The electron affinity, ionisation energy and minimum direct gap of 16 films with (110) faces were calculated with PBE in SIESTA and are gathered in the table that follows. All structures were first relaxed with PBEsol, and the properties were then calculated on those geometries.

\begin{tabular}{lrrrrr}
\hline
crystal & crystal structure & film & electron affinity (eV) & ionisation energy (eV) & minimum direct gap (eV) \\
\hline
WSiO4(110) & I4\_1md & 8.7 Å & 4.4 & 4.72 & 0.36 \\
CdGeAs2(110) & I-42d & 6.3 Å & 4.6 & 4.98 & 0.48 \\
Sc3Ga2N5(110) & I4/mmm & 4.4 Å & 3.1 & 3.63 & 0.56 \\
ScInN2(110) & P4/mmm & 4.5 Å & 3.5 & 3.64 & 0.62 \\
Ge(110) & Ia-3 & 7.4 Å, H-capped & 3.8 & 4.42 & 0.64 \\
ZnSiAs2(110) & I-42d & 7.9 Å & 4.4 & 5.06 & 0.89 \\
InP(110) & zinc blende & 16.6 Å & 3.8 & 5.04 & 1.20 \\
Pb4Se3S(110) & P4/mmm & 6.0 Å & 3.0 & 4.35 & 1.39 \\
GaSb(110) & zinc blende & 4.3 Å & 3.6 & 4.66 & 1.42 \\
InCuSe2(110) & I-42d & 4.1 Å & 3.9 & 5.32 & 1.45 \\
GaN(110) & zinc blende & 20.7 Å & 4.0 & 5.63 & 1.65 \\
Mg2ZnSnO4(110) & I4mm & 10.9 Å & 2.6 & 4.33 & 1.76 \\
AlGa2N3(110) & – & 10 Å, Al at the surface & 3.6 & 5.47 & 1.99 \\
BN(110) & zinc blende & 6.4 Å & 4.3 & 6.53 & 2.56 \\
SiGeO4(110) & I4\_1md & 8.6 Å & 5.5 & 8.35 & 2.83 \\
Na3Li3I2Cl4(110) & P2/m & 10.4 Å & 2.3 & 5.73 & 3.45 \\
\hline
\end{tabular}

Of the crystals in the table, Na3Li3I2Cl4(110) has the largest minimum direct gap, at 3.45 eV, and WSiO4(110) has the smallest, at 0.36 eV. There is a broad tendency for the ionisation energy to follow the minimum direct gap, so that a larger minimum direct gap mostly comes with a higher ionisation energy. Compare Mg2ZnSnO4(110) with ZnSiAs2(110). The former has the larger minimum direct gap, 1.76 eV against 0.89 eV, but its ionisation energy is lower, 4.33 eV against 5.06 eV.